# Calculated mean nearest-neighbour distance and formation energy of crystals that contain titanium

The table lists 10 crystals that contain titanium together with their mean nearest-neighbour distance and formation energy. All values were calculated with r2SCAN in VASP.

| crystal | structure | mean nearest-neighbour distance (Å) | formation energy (eV/atom) |
|---|---|---|---|
| Ba4ZrHf2TiO12 | P4/mmm | 2.2117 | -3.649 |
| ZrHfTi2O8 | P2 | 1.9536 | -3.563 |
| Ba3Ti2SnO9 | Cmm2 | 2.1187 | -3.138 |
| Mg2TiGeO6 | R3 | 1.9280 | -2.784 |
| TiWO4 | Pmmm | 1.9666 | -2.625 |
| Zr2HfTiS8 | C2/m | 2.4938 | -1.722 |
| Hf5TiCr2N8 | I4/mmm | 2.1587 | -1.694 |
| HfTi5Ge4 | P4/m | 2.6067 | -0.702 |
| Ti2CoPd | Pmma | 2.5410 | -0.395 |
| ZrTiMo2Si8 | Pm | 2.4949 | -0.334 |

For ZrTiMo2Si8 the formation energy is -0.334 eV/atom, the highest value in the table. For Ba4ZrHf2TiO12 it is -3.649 eV/atom, the lowest value. A tendency appears when we sort by the mean nearest-neighbour distance. As the mean nearest-neighbour distance becomes larger, the formation energy mostly becomes higher. An example against the trend is Ba4ZrHf2TiO12 compared with Mg2TiGeO6. With 2.2117 Å against 1.9280 Å, Ba4ZrHf2TiO12 has the larger mean nearest-neighbour distance. Its formation energy, however, is lower: -3.649 eV/atom against -2.784 eV/atom. Two crystals can match in the mean nearest-neighbour distance and still differ in the formation energy. For Zr2HfTiS8 and ZrTiMo2Si8 the mean nearest-neighbour distances are 2.4938 Å and 2.4949 Å. The formation energies are -1.722 eV/atom and -0.334 eV/atom.